### Data set: work function, net spin moment per atom and density of states near the Fermi level of films that contain manganese

This table lists the work function, net spin moment per atom and density of states near the Fermi level of 9 films that contain manganese. We calculate all values with r2SCAN in VASP 6.6.1. Before these calculations, we relax all crystal structures with PBE.

| crystal | crystal structure | film | work function (eV) | net moment per atom (μB) | DOS within 0.2 eV of the Fermi level (states/eV per atom) |
|---|---|---|---|---|---|
| Mn3Sn(0001) | P6_3/mmc | 6.5 Å | 4.216 | 2.8 | 0.85 |
| MnFeNi2(100) | I-4m2 | 5.3 Å | 4.402 | 2.1 | 0.79 |
| MnGaGe(100) | P4/nmm | 5.9 Å | 4.549 | 1.1 | 0.42 |
| MnNiAs(110) | half-Heusler | 8.0 Å | 4.403 | 1.3 | 0.40 |
| Mn2As(001) | P4/nmm | 12.6 Å | 3.746 | 2.1 | 0.58 |
| MnFeCoPt(110) | P4mm | 6.1 Å | 4.749 | 2.3 | 0.54 |
| MnPtSb(110) | half-Heusler | 11.0 Å | 4.654 | 1.4 | 0.42 |
| Mg2MnAu(0001) | – | 8 Å, Mn at the surface | 3.671 | 1.1 | 0.42 |
| MnNi(110) | CsCl type | 10.3 Å | 4.551 | 2.3 | 0.56 |

The data show a tendency for the net spin moment per atom to follow the density of states near the Fermi level, so crystals with a higher density of states near the Fermi level mostly show a larger net spin moment per atom. The tendency does not hold for MnFeNi2(100) and MnFeCoPt(110). Although MnFeNi2(100) has a higher density of states near the Fermi level (0.79 states/eV per atom, against 0.54 states/eV per atom for MnFeCoPt(110)), its net spin moment per atom of 2.1 μB is smaller than the 2.3 μB of MnFeCoPt(110).